Formation energy and density across a set of crystals of space group Cmc2_1 that contain nitrogen

For 7 crystals of space group Cmc2_1 that contain nitrogen, the table gives the formation energy and density obtained from PET-OMAD-S+D3(BJ) calculations in UPET.

| crystal | formation energy (eV/atom) | density (g/cm³) |
|---|---|---|
| ScIn2N3 | -0.6531 | 5.943 |
| Al2InN3 | -1.0030 | 4.979 |
| AlIn2N3 | -0.5618 | 6.200 |
| Al2GaN3 | -1.2600 | 4.334 |
| Ga2InN3 | -0.4712 | 6.621 |
| GaIn2N3 | -0.2661 | 6.878 |
| In2BN3 | -0.3311 | 7.016 |

In general, a higher formation energy goes with a higher density in this table. With a formation energy of -0.2661 eV/atom, GaIn2N3 exceeds In2BN3 (-0.3311 eV/atom) in this respect, yet the density of GaIn2N3, 6.878 g/cm³, is lower than that of In2BN3, 7.016 g/cm³. At 7.016 g/cm³, the density of In2BN3 is the highest in the set. That of Al2GaN3, 4.334 g/cm³, is the lowest. Of the entries, 3 contain aluminium, and their mean density is 5.171 g/cm³, compared with 6.614 g/cm³ for the remaining crystals.